For 14 point defects in crystals that contain silicon we calculated the distance to the site's neighbours and change in volume per atom with PET-OMat-S+D3(BJ) in UPET. The values are set out in the following table.

\begin{tabular}{lrrrr}
\hline
crystal & crystal structure & defect & mean distance to neighbours (Å) & change in volume (\%) \\
\hline
BaSi2 & Pnma & Cd-doped, cell of 24 atoms & 2.866 & 0.62 \\
ZrHfSi2O8 & I-4 & Ga-doped, cell of 24 atoms & 1.851 & 2.87 \\
SiGeO4 & C222\_1 & Ga-doped, cell of 24 atoms & 1.835 & 2.71 \\
AlAgSiO4 & I-4 & B-doped, cell of 35 atoms & 1.486 & -3.32 \\
MgSiN2 & I-42d & 12.5\% Al & 1.867 & 1.55 \\
Si3N4 & Fd-3m & 16.7\% Fe & 1.932 & 1.73 \\
BaAlSiH & P3m1 & Zn-doped, +0.5\% biaxial strain in the (0001) plane, cell of 36 atoms & 1.765 & -0.23 \\
Si5GeN8 & I-4 & Al-doped, cell of 28 atoms & 1.884 & 1.62 \\
Si5SnC6 & P3m1 & Ga-doped, cell of 48 atoms & 2.006 & 0.76 \\
SiO2 & P4\_12\_12 & 12.5\% F & 2.094 & 14.35 \\
SiC & Imm2 & Al-doped, −3\% biaxial strain in the (110) plane, cell of 32 atoms & 1.949 & 0.66 \\
ZnSiN2 & R3m & Li-doped, +0.8\% biaxial strain in the (0001) plane, cell of 28 atoms & 1.953 & -0.27 \\
Si3Ge3N8 & Cc & C-doped, cell of 28 atoms & 1.851 & 0.96 \\
ZrPtSi & Pnma & Pd-doped, cell of 24 atoms & 2.491 & 0.01 \\
\hline
\end{tabular}

The distance to the site's neighbours and the change in volume per atom do not appear to be related in any consistent way here. For distance to the site's neighbours, the extremes are Cd-doped BaSi2 at 2.866 Å and B-doped AlAgSiO4 at 1.486 Å, the former being the largest and the latter the smallest in the table.